# Calculated maximum atomic spin moment, density of states near the Fermi level and work function for films with (10-10) faces

The maximum atomic spin moment, density of states near the Fermi level and work function of 6 films with (10-10) faces were computed at the r2SCAN+rVV10 level with VASP. The table below collects the results. Structural relaxation had been done earlier with PBEsol, and those structures were used as input.

| crystal | crystal structure | film | max. spin moment of an atom (μB) | DOS within 0.2 eV of the Fermi level (states/eV per atom) | work function (eV) |
|---|---|---|---|---|---|
| Cr3Te2Se(10-10) | – | 10 Å, Se at the surface | 3.9 | 0.329 | 4.678 |
| CrTe(10-10) | – | 10 Å, Te at the surface | 3.9 | 0.330 | 4.635 |
| Cr3Te2S(10-10) | – | 10 Å, S at the surface | 3.9 | 0.333 | 4.651 |
| FePd(10-10) | NiAs type | 9.3 Å | 3.2 | 0.721 | 4.775 |
| CrSb(10-10) | NiAs type | 3.4 Å | 3.5 | 0.931 | 4.925 |
| Ni(10-10) | hcp | 4.2 Å | 0.9 | 1.313 | 4.952 |

As a tendency, the maximum atomic spin moment was smaller for crystals with a larger work function. CrSb(10-10) and FePd(10-10) did not follow this tendency. CrSb(10-10) had the larger work function of the two (4.925 eV against 4.775 eV), but its maximum atomic spin moment of 3.5 μB was larger than the 3.2 μB of FePd(10-10). Averaged over the 3 crystals that contain tellurium, the maximum atomic spin moment was 3.9 μB. For the remaining crystals the mean was 2.5 μB.